Using RPBE in GPAW 26.7.0, we calculated the band gap and electron affinity of 8 films with (001) faces, which the table below summarizes. Structural relaxation had been carried out with PBE before the present calculations.

```
crystal        crystal structure                    film  band gap (eV)  electron affinity (eV)
Li2CO3(001)                 C2/c                   8.7 Å           4.87                    0.99
HfO2(001)                      –  8 Å, Hf at the surface           3.15                    1.91
PbF2(001)                   Pnma                  15.7 Å           4.39                    1.93
ZrSiO4(001)               I4_1/a                   5.3 Å           3.88                    3.34
Hf3W2O10(001)                  –   8 Å, W at the surface           0.44                    3.36
CdSb4(001)                P2_1/c                   4.5 Å           0.54                    3.42
SiGeN2O(001)                P2_1                   9.7 Å           2.59                    3.74
MgTi2O5(001)                Cmcm                  15.2 Å           2.05                    3.95
```

The band gap spans from 0.44 eV for Hf3W2O10(001) to 4.87 eV for Li2CO3(001). The electron affinity mostly decreases as the band gap increases. SiGeN2O(001) departs from this trend. Its band gap is larger than that of Hf3W2O10(001) (2.59 eV against 0.44 eV), yet its electron affinity is larger (3.74 eV against 3.36 eV).